Calculations with LDA, carried out in VASP, provide the Young's modulus, net spin moment per atom, bulk modulus and volume per atom of the 6 crystals of two elements listed below.

| crystal | Young's modulus (GPa) | net moment per atom (μB) | bulk modulus (GPa) | volume per atom (Å³) |
|---|---|---|---|---|
| FeNi3 (Cu3Au type) | 298.90 | 1.14 | 248.46 | 10.258 |
| CoRh (Pmmn) | 317.79 | 0.83 | 270.27 | 11.814 |
| FeCo3 (Cu3Au type) | 368.27 | 0.64 | 187.22 | 9.710 |
| NiO (zinc blende) | 48.70 | 0.62 | 188.86 | 10.157 |
| AlCo3 (Cu3Au type) | 250.66 | 0.32 | 239.19 | 10.382 |
| VO2 (rutile) | 322.72 | 0.00 | 278.29 | 9.329 |

The values of bulk modulus do not follow those of net spin moment per atom in any recognizable pattern here. The bulk modulus ranges from 187.22 GPa for FeCo3 to 278.29 GPa for VO2.